**Calculated density of states near the Fermi level and density for crystals of three elements**

I calculated the density of states near the Fermi level and density of 14 crystals of three elements with r2SCAN in GPAW, and the table below lists the results. Unlike the other columns, the mean atomic mass needs no calculation, since the formula fixes it.

```
crystal            DOS within 0.2 eV of the Fermi level (states/eV per atom)  mean atomic mass (u)  density (g/cm³)
Ag2AuSn (P3m1)                                                           0.3                132.85           11.250
NbMoN2 (P-3m1)                                                           0.4                 54.22            8.690
Cd2Cu2N (P4/mmm)                                                         0.4                 73.18            7.802
VGaNi2 (Heusler)                                                         0.8                 59.51            8.294
TiTaC (P-3m1)                                                            0.8                 80.28            9.896
Na6ZnGe2 (C2/m)                                                          0.0                 38.73            2.596
LiSc2Rh (Heusler)                                                        0.6                 49.94            4.707
AlW2Mo3 (Pm)                                                             0.5                113.75           12.092
Ti2CdC (P6_3/mmc)                                                        0.5                 55.04            6.138
Al2Cu5Ag (R-3m)                                                          0.3                 59.95            7.667
PdAs2O6 (P-31m)                                                          0.4                 39.14            6.108
TaNb2N3 (P-3m1)                                                          0.4                 68.13           10.580
Pt4SiGe3 (Pm)                                                            0.2                128.29           13.208
NaPt3B (P6/mmm)                                                          0.3                123.81           13.866
```

The highest density here belongs to NaPt3B, at 13.866 g/cm³. At the other end is Na6ZnGe2, with 2.596 g/cm³. Where the density is higher, the mean atomic mass tends to be higher too, with some exceptions. NbMoN2 does not fit this: its density is higher than that of Al2Cu5Ag (8.690 g/cm³ against 7.667 g/cm³), yet its mean atomic mass is lower (54.22 u against 59.95 u). Although the atoms of Al2Cu5Ag are heavier than those of NbMoN2, Al2Cu5Ag is the less dense crystal. Its volume per atom, 13.0 Å³, is large enough compared with 10.4 Å³ to outweigh the extra mass. A further exception appears when I compare NaPt3B with Ag2AuSn. NaPt3B has the higher density of the two, 13.866 g/cm³ against 11.250 g/cm³, yet the mean atomic mass of NaPt3B is lower, with 123.81 u against 132.85 u for Ag2AuSn. I find Ag2AuSn less dense than NaPt3B even though its atoms are heavier. This comes from the volume per atom, which is 19.6 Å³ for Ag2AuSn and 14.8 Å³ for NaPt3B.